## Table of calculated electron affinity, band gap and ionisation energy for films with (11-20) faces

The table below lists the electron affinity, band gap and ionisation energy of 9 films with (11-20) faces, calculated with PBEsol in CP2K 2026.2. The crystal structures used in these calculations had previously been relaxed with LDA.

| crystal | crystal structure | film | electron affinity (eV) | band gap (eV) | ionisation energy (eV) |
|---|---|---|---|---|---|
| Sr2CaF6(11-20) | P-3m1 | 7.9 Å | 0.66 | 5.91 | 6.571 |
| LiNbO3(11-20) | R3c | 5.1 Å | 3.25 | 3.56 | 6.812 |
| Al3GaAsP3(11-20) | R3m | 3.9 Å | 3.84 | 2.01 | 5.850 |
| Pb3TeSeS(11-20) | P3m1 | 4.3 Å | 3.24 | 1.46 | 4.692 |
| InBP2(11-20) | R3m | 3.6 Å | 4.26 | 1.16 | 5.420 |
| InGaZnO4(11-20) | R3m | 4.9 Å | 4.64 | 1.12 | 5.762 |
| AlGa4P5(11-20) | R3m | 7.6 Å | 4.39 | 1.11 | 5.494 |
| Al2Ga2As3P(11-20) | R3m | 9.8 Å | 4.42 | 0.67 | 5.088 |
| YScAlN3(11-20) | P3m1 | 7.9 Å | 2.54 | 0.63 | 3.166 |

- In general, the band gap is larger where the ionisation energy is higher, with some exceptions.
- The tendency does not hold for AlGa4P5(11-20) and Pb3TeSeS(11-20): with 5.494 eV the ionisation energy of AlGa4P5(11-20) is higher than the 4.692 eV of Pb3TeSeS(11-20), while the band gap of AlGa4P5(11-20), 1.11 eV, is smaller than that of Pb3TeSeS(11-20), 1.46 eV.
- Among the crystals in the table, 4 contain aluminium. Their mean band gap is 1.10 eV, while that of the rest is 2.64 eV.
- At the two ends of the range in band gap are YScAlN3(11-20), with 0.63 eV, and Sr2CaF6(11-20), with 5.91 eV.